Crystals of space group Pnnm: computed density, density of states near the Fermi level, volume per atom and lattice parameter c

For 10 crystals of space group Pnnm, density, density of states near the Fermi level, volume per atom and lattice parameter c were calculated with WC in SIESTA. The table sums up what came out.

\begin{tabular}{lrrrr}
\hline
crystal & density (g/cm³) & DOS within 0.2 eV of the Fermi level (states/eV per atom) & volume per atom (Å³) & c (Å) \\
\hline
CrB4 & 4.348 & 0.09 & 7.3 & 2.838 \\
Hf2CN & 13.336 & 0.32 & 11.9 & 3.176 \\
CuAuSn2 & 9.970 & 0.32 & 20.7 & 4.334 \\
FeB4 & 4.604 & 0.32 & 7.1 & 3.008 \\
CuAgSn2 & 8.201 & 0.34 & 20.7 & 4.317 \\
CoAs2 & 7.509 & 0.34 & 15.4 & 3.085 \\
CuPdSn2 & 8.742 & 0.36 & 19.3 & 4.138 \\
Zr2CN & 6.979 & 0.38 & 12.4 & 3.221 \\
NiAs2 & 7.057 & 0.41 & 16.4 & 3.526 \\
Ti2CN & 5.179 & 0.45 & 9.8 & 2.974 \\
\hline
\end{tabular}

The density is highest for Hf2CN, at 13.336 g/cm³, and lowest for CrB4, at 4.348 g/cm³. In most cases a higher density goes along with a larger lattice parameter c. The trend breaks for Hf2CN and CuAgSn2. With 13.336 g/cm³ against 8.201 g/cm³, the density of Hf2CN is higher, while its lattice parameter c of 3.176 Å is smaller than the 4.317 Å of CuAgSn2. Moving down the group along Ti2CN 5.179 g/cm³, Zr2CN 6.979 g/cm³, Hf2CN 13.336 g/cm³, each step gives a larger value for the density.